Each row is one of 8 crystals of space group R3m that contain carbon. The columns give longitudinal speed of sound and Debye temperature. Every value was calculated with PET-OMAD-S, using UPET 0.3.1.

| crystal | longitudinal speed of sound (km/s) | elastic Debye temperature (K) |
|---|---|---|
| Hf3VC2N2 | 6.218 | 545 |
| Zr3VC2N2 | 7.951 | 683 |
| WSiC2 | 6.310 | 462 |
| ZrVWC2 | 6.175 | 484 |
| SiSnC2 | 7.330 | 616 |
| Si5Ge4C | 6.263 | 440 |
| TiSiC2 | 8.739 | 650 |
| Ti3VC2N2 | 9.352 | 858 |

Sorting by Debye temperature roughly sorts by longitudinal speed of sound too. The crystals with a higher Debye temperature mostly show a higher longitudinal speed of sound. Not every pair fits. For Hf3VC2N2, the Debye temperature is 545 K, higher than the 462 K of WSiC2. Its longitudinal speed of sound of 6.218 km/s is lower than the 6.310 km/s of WSiC2. Down one group: Ti3VC2N2 858 K, Zr3VC2N2 683 K, Hf3VC2N2 545 K. The Debye temperature falls at each step. Ti3VC2N2 has the highest Debye temperature in the table: 858 K. Si5Ge4C has the lowest: 440 K. Split the table by whether the crystals contain nitrogen. The 3 that do average 695 K in Debye temperature. The rest average 530 K.